Here we present maximum zone-centre phonon frequency without LO shift, elastic constant C13 and elastic constant C33 for 13 crystals that contain oxygen, all calculated with r2SCAN in the unnamed plane-wave code.

| crystal | structure | max. phonon at Γ, no LO shift (cm⁻¹) | C13 (GPa) | C33 (GPa) |
|---|---|---|---|---|
| LaTaSi2O8 | I-4m2 | 1053.3 | 131.4 | 469.66 |
| Al3GaO6 | R3 | 743.6 | 124.7 | 465.74 |
| ScAl3O6 | R-3 | 732.2 | 75.4 | 339.50 |
| LuSc2AlO6 | R3 | 661.8 | 121.1 | 277.97 |
| ScAlO3 | R3c | 719.4 | 98.5 | 264.03 |
| ZnO | P4_2/mnm | 590.3 | 127.0 | 240.90 |
| Ba3Sn2O7 | I4/mmm | 658.0 | 76.6 | 220.95 |
| Gd2O3 | P-4m2 | 566.0 | 58.2 | 201.58 |
| MgZn3O4 | P3m1 | 603.8 | 106.5 | 201.34 |
| Ba2LaSbO6 | R-3 | 721.2 | 92.1 | 179.69 |
| Ca2ScBiO6 | R-3 | 694.4 | 77.8 | 155.07 |
| Ca4BiPO | I4mm | 377.9 | 24.9 | 94.08 |
| CdO | wurtzite | 436.6 | 94.0 | 91.85 |

As a general tendency, the elastic constant C33 is higher in crystals whose maximum zone-centre phonon frequency without LO shift is higher. An exception appears for Ba2LaSbO6 and ZnO, where Ba2LaSbO6 has the higher maximum zone-centre phonon frequency without LO shift (721.2 cm⁻¹ against 590.3 cm⁻¹) but a lower elastic constant C33 (179.69 GPa against 240.90 GPa). A similar maximum zone-centre phonon frequency without LO shift does not mean a similar elastic constant C33: ScAl3O6 and Ba2LaSbO6 have 732.2 cm⁻¹ and 721.2 cm⁻¹, but 339.50 GPa and 179.69 GPa. The maximum zone-centre phonon frequency without LO shift ranges from 377.9 cm⁻¹ for Ca4BiPO to 1053.3 cm⁻¹ for LaTaSi2O8.